## Density of states near the Fermi level and defect formation energy of selected point defects in crystals that contain titanium

For 19 point defects in crystals that contain titanium, the density of states near the Fermi level and defect formation energy given below were computed with VASP at the PBEsol level.

```
crystal,crystal structure,defect,DOS within 0.4 eV of the Fermi level (states/eV per atom),defect formation energy (eV)
Ti2TaNbSi8,Cm,"Si vacancy (site 4 of 6), cell of 23 atoms",0.29,0.6
Hf2Ti2CN3,R3m,"Hf-on-Ti antisite (next to 6 N), cell of 32 atoms",0.31,-0.1
TiTaSi4,F222,"Ta vacancy, cell of 35 atoms",0.33,3.6
TiNbSi4,F222,"Si vacancy (10-fold site), cell of 35 atoms",0.35,2.7
TiNbCN,P4/mmm,"Ti vacancy, cell of 31 atoms",0.38,4.2
MgTi4O8,R-3m,"H interstitial, cell of 27 atoms",0.39,0.1
HfTiSi4,F222,"Si vacancy (14-fold site), cell of 35 atoms",0.42,2.6
TiFe,CsCl type,"Fe vacancy, cell of 31 atoms",0.43,0.9
Ti2NiPdSi4,Pm,"Pd-on-Si antisite (next to 2 Ni, 1 Pd, 3 Si and 4 Ti), cell of 32 atoms",0.46,0.3
TiZnTe4,P2/m,"Ti vacancy, cell of 23 atoms",0.50,2.9
Ti2PdIrSi4,Pm,"Ir vacancy, cell of 31 atoms",0.51,2.0
Ti4In2CN,P-3m1,"In vacancy, cell of 31 atoms",0.53,2.5
Ti3Al8Mo,Imm2,"Al vacancy (site 4 of 8), cell of 23 atoms",0.60,2.3
TiSe,Pnma,"Se vacancy, cell of 31 atoms",0.67,4.1
TiTaAl3Ag3,Pmm2,"Ta-on-Ag antisite (next to 4 Ag, 6 Al, 2 Ta and 2 Ti), cell of 32 atoms",0.68,-0.3
Ti2AlMo,Heusler,"Ti vacancy, cell of 31 atoms",0.78,3.1
Ti4As3,I-43d,"Ti-on-As antisite, cell of 28 atoms",0.80,5.1
TiGa,P4/mmm,"Ti-on-Ga antisite, cell of 32 atoms",0.83,2.3
Ti2Ag,I4/mmm,"Ti-on-Ag antisite, +2% biaxial strain in the (001) plane, cell of 27 atoms",0.89,0.6
```

The defect formation energy ranges from -0.3 eV for the Ta-on-Ag antisite in TiTaAl3Ag3 to 5.1 eV for the Ti-on-As antisite in Ti4As3. A comparison of the defect formation energy with the density of states near the Fermi level yields no discernible pattern across this set.

All defects are neutral, and their energies refer to the exchange of atoms with the pure elements.